Maximum zone-centre phonon frequency without LO shift, effective hole mass and effective electron mass of crystals that contain cadmium

Calculations with AM05 in SIESTA give the maximum zone-centre phonon frequency without LO shift, effective hole mass and effective electron mass of the 9 crystals that contain cadmium shown in the table.

```
crystal      structure  max. phonon at Γ, no LO shift (cm⁻¹)  hole mass (mₑ)  electron mass (mₑ)
CdSnPb2Se4         R3m                                157.92             0.2                0.12
ZnCdTe2          P-4m2                                176.31             0.2                0.07
CdPbSeS            R3m                                203.62             0.5                0.21
ZnCdSe2          P-4m2                                205.95             0.2                0.08
Na2Cd3Te4        P-43m                                233.98             0.3                0.11
MgCd3Te2Se2       P3m1                                248.85             0.2                0.10
CdZnS2           P-4m2                                304.68             0.3                0.15
Zn2CdHgS4           Cm                                325.30             0.3                0.12
CdSiAs2          I-42d                                386.11             0.1                0.05
```

CdSiAs2 has the highest maximum zone-centre phonon frequency without LO shift in the table, at 386.11 cm⁻¹, and CdSnPb2Se4 the lowest, at 157.92 cm⁻¹. Here effective electron mass gives no clear indication of maximum zone-centre phonon frequency without LO shift. Crystals that contain selenium, 4 in number, average a maximum zone-centre phonon frequency without LO shift of 204.08 cm⁻¹, the others 285.28 cm⁻¹.